This table covers 8 films with (001) faces. Its columns show the work function and density of states near the Fermi level. Each value is the result of a calculation with revPBE, done in PySCF 2.15.1. These calculations start from structures that were already relaxed with PBEsol.

| crystal | crystal structure | film | work function (eV) | DOS within 0.2 eV of the Fermi level (states/eV per atom) |
|---|---|---|---|---|
| W2MoSi6(001) | Fmmm | 6.8 Å | 4.377 | 0.688 |
| TaSi2(001) | I4/mmm | 8.2 Å | 4.202 | 0.376 |
| Hf2Ta3C5(001) | – | 11 Å, Hf at the surface | 3.136 | 0.312 |
| Ta(001) | Pm-3n | 3.3 Å | 4.212 | 1.868 |
| Y(001) | fcc | 12.4 Å | 2.608 | 1.893 |
| TaC(001) | rock salt | 6.7 Å | 3.421 | 0.309 |
| Al4Cu(001) | Immm | 14.0 Å | 3.860 | 0.424 |
| SmS(001) | rock salt | 5.7 Å | 1.965 | 2.500 |

The work function and the density of states near the Fermi level show no clear link in this table. TaSi2(001) and Ta(001) have nearly the same work function, 4.202 eV and 4.212 eV. Their density of states near the Fermi level differs clearly, though: 0.376 states/eV per atom against 1.868 states/eV per atom.